Calculated defect formation energy, maximum atomic spin moment and outward shift of the neighbours of vanadium vacancies

Calculated values of the defect formation energy, maximum atomic spin moment and outward shift of the neighbours are presented for 16 vanadium vacancies. The calculations were carried out with VASP at the PBEsol level.

```
crystal	crystal structure	defect	defect formation energy (eV)	max. spin moment of an atom (μB)	mean outward shift of neighbours (Å)
LiMgVO4	Cmcm	V vacancy, cell of 27 atoms	16.129	1.07	0.07
YV2InO8	I-4	V vacancy (site 1 of 2), cell of 23 atoms	15.319	0.72	0.33
Li3VO4	Pmn2_1	V vacancy, cell of 31 atoms	12.768	0.38	-0.43
K2V2MnO7	P-42_1m	V vacancy, cell of 23 atoms	9.936	3.84	-0.41
V3Ga3N8	Pm	V vacancy (site 1 of 3), cell of 27 atoms	8.091	0.23	0.38
TiVO4	Cmmm	V vacancy, cell of 23 atoms	6.683	0.00	0.15
HfTiV2O8	Cmm2	V vacancy (site 2 of 2), cell of 23 atoms	6.558	0.29	0.21
VAlHN2	P-6m2	V vacancy, +2% biaxial strain in the (0001) plane, cell of 34 atoms	6.181	0.00	0.36
VCu3Se4	P-43m	V vacancy, cell of 31 atoms	4.805	0.11	-0.06
NbV3O8	Cmmm	V vacancy (site 2 of 2), cell of 23 atoms	4.598	0.70	0.17
NbVC2	P-6m2	V vacancy, cell of 35 atoms	4.594	0.00	0.21
TaNbVN3	P3m1	V vacancy, cell of 23 atoms	4.529	0.39	0.11
TiNb2VN4	P-3m1	V vacancy, cell of 31 atoms	3.045	0.64	0.07
VCr2O4	spinel	V vacancy, cell of 27 atoms	-0.081	2.91	0.13
VCoSb	half-Heusler	V vacancy, cell of 23 atoms	-0.556	0.61	0.13
RbVBr3	P6_3/mmc	V vacancy, cell of 29 atoms	-1.016	2.37	0.31
```

No clear relationship between the defect formation energy and the outward shift of the neighbours emerges from this table. Averaged over the 8 crystals that contain oxygen, the defect formation energy is 8.989 eV. For the other crystals the mean is 3.709 eV.

All defects are treated as neutral, and their energies refer to atoms exchanged with the pure elements.